This table covers 11 crystals of two elements. Its columns give the volume per atom and Poisson's ratio. The numbers come from LDA calculations run in Quantum ESPRESSO 7.5.

| crystal | structure | volume per atom (Å³) | Poisson's ratio |
|---|---|---|---|
| BN | R3m | 8.6 | 0.2200 |
| SrLa3 | Cu3Au type | 35.3 | 0.2481 |
| GaSb | zinc blende | 27.6 | 0.2542 |
| WO3 | ReO3 type | 13.6 | 0.2807 |
| ScPt3 | Cu3Au type | 15.0 | 0.2963 |
| HfO2 | rutile | 12.1 | 0.3051 |
| Li3Au | Fm-3m | 14.1 | 0.3775 |
| ZrH2 | I4/mmm | 8.8 | 0.3878 |
| ZnO | P4_2/mnm | 11.9 | 0.3901 |
| HgS | wurtzite | 24.6 | 0.3908 |
| Cu2O | Pn-3m | 12.1 | 0.4900 |

The Poisson's ratio and the volume per atom do not follow each other in any clear way. Knowing one does not tell you the other in this table. Compare ZnO and HgS. Their Poisson's ratio is almost the same, 0.3901 and 0.3908. Their volume per atom is clearly different, 11.9 Å³ and 24.6 Å³.